**Computed density, product of resistivity and mean free path, electron mean free path at 300 K and c-axis phonon-limited resistivity at 300 K of crystals of space group I4_1/amd**

Here are 9 crystals of space group I4_1/amd with their density, product of resistivity and mean free path, electron mean free path at 300 K and c-axis phonon-limited resistivity at 300 K. None of these numbers were measured. They come from r2SCAN calculations run in the unnamed plane-wave code.

```
crystal  density (g/cm³)  resistivity × mean free path (×10⁻¹⁶ Ω m²)  electron mean free path at 300 K (nm)  c-axis phonon-limited resistivity at 300 K (μΩ cm)
TaB2               12.32                                         6.1                                    7.0                                                  10
NbB2                6.88                                         6.3                                    7.1                                                  10
Si                  3.06                                         6.5                                   10.0                                                  10
NbAl                5.93                                        13.0                                    6.0                                                  14
TiAl                3.83                                        22.7                                    9.2                                                  22
Sc2O                3.78                                        25.8                                    5.2                                                  40
MoB2                7.51                                         6.5                                    2.1                                                  56
LaGa2               6.47                                        16.7                                    2.8                                                  65
Sc2N                3.60                                        18.7                                    2.4                                                  77
```

The electron mean free path at 300 K ranges from 2.1 nm for MoB2 up to 10.0 nm for Si. In most cases, the crystal with the longer electron mean free path at 300 K has the lower c-axis phonon-limited resistivity at 300 K. TiAl and TaB2 go against the trend. The electron mean free path at 300 K is 9.2 nm for TiAl and 7.0 nm for TaB2. But the c-axis phonon-limited resistivity at 300 K is 22 μΩ cm for TiAl and 10 μΩ cm for TaB2, so it is higher for TiAl.